Here we list surface energy and mean nearest-neighbour distance for 17 films that contain ruthenium. The calculations used PBEsol and were run in VASP 6.6.1.

```json
[
  {"crystal": "Y3Ru(100)", "crystal structure": "Pnma", "film": "7.2 Å", "surface energy (J/m²)": 1.093, "mean nearest-neighbour distance (Å)": 2.79},
  {"crystal": "RuSbS(001)", "crystal structure": "P2_1/c", "film": "5.7 Å", "surface energy (J/m²)": 1.128, "mean nearest-neighbour distance (Å)": 2.38},
  {"crystal": "RuTe2(010)", "crystal structure": "Pnnm", "film": "9.6 Å", "surface energy (J/m²)": 1.175, "mean nearest-neighbour distance (Å)": 2.56},
  {"crystal": "NiRuSi4(101)", "crystal structure": "P4/mmm", "film": "6.4 Å", "surface energy (J/m²)": 1.297, "mean nearest-neighbour distance (Å)": 2.31},
  {"crystal": "RuO2(100)", "crystal structure": "rutile", "film": "6.7 Å", "surface energy (J/m²)": 1.705, "mean nearest-neighbour distance (Å)": 1.91},
  {"crystal": "Al4RuMo(100)", "crystal structure": "Cmmm", "film": "6.8 Å", "surface energy (J/m²)": 1.763, "mean nearest-neighbour distance (Å)": 2.60},
  {"crystal": "Al2Ru(110)", "crystal structure": "I4/mmm", "film": "17.7 Å", "surface energy (J/m²)": 1.963, "mean nearest-neighbour distance (Å)": 2.55},
  {"crystal": "Al4RuOs(100)", "crystal structure": "C2/m", "film": "8.4 Å", "surface energy (J/m²)": 1.996, "mean nearest-neighbour distance (Å)": 2.58},
  {"crystal": "RuSi(001)", "crystal structure": "P2_13", "film": "7.0 Å", "surface energy (J/m²)": 2.448, "mean nearest-neighbour distance (Å)": 2.41},
  {"crystal": "HfRu(110)", "crystal structure": "CsCl type", "film": "9.1 Å", "surface energy (J/m²)": 2.558, "mean nearest-neighbour distance (Å)": 2.70},
  {"crystal": "TiNbRu2(110)", "crystal structure": "P4/mmm", "film": "6.5 Å", "surface energy (J/m²)": 2.570, "mean nearest-neighbour distance (Å)": 2.62},
  {"crystal": "TaNbRu2(110)", "crystal structure": "P4/mmm", "film": "4.3 Å", "surface energy (J/m²)": 2.596, "mean nearest-neighbour distance (Å)": 2.60},
  {"crystal": "V2FeRu(110)", "crystal structure": "P4/mmm", "film": "6.2 Å", "surface energy (J/m²)": 2.732, "mean nearest-neighbour distance (Å)": 2.43},
  {"crystal": "RuMo(11-20)", "crystal structure": "WC type", "film": "6.8 Å", "surface energy (J/m²)": 3.025, "mean nearest-neighbour distance (Å)": 2.58},
  {"crystal": "Ir6Ru(100)", "crystal structure": "C2/m", "film": "8.5 Å", "surface energy (J/m²)": 3.589, "mean nearest-neighbour distance (Å)": 2.61},
  {"crystal": "IrRu(11-20)", "crystal structure": "WC type", "film": "5.4 Å", "surface energy (J/m²)": 3.722, "mean nearest-neighbour distance (Å)": 2.56},
  {"crystal": "IrRu3(100)", "crystal structure": "Imm2", "film": "5.4 Å", "surface energy (J/m²)": 3.806, "mean nearest-neighbour distance (Å)": 2.53}
]
```

Knowing the mean nearest-neighbour distance of a crystal here does not help predict its surface energy. The surface energy is highest for IrRu3(100) and lowest for Y3Ru(100). The values are 3.806 J/m² and 1.093 J/m².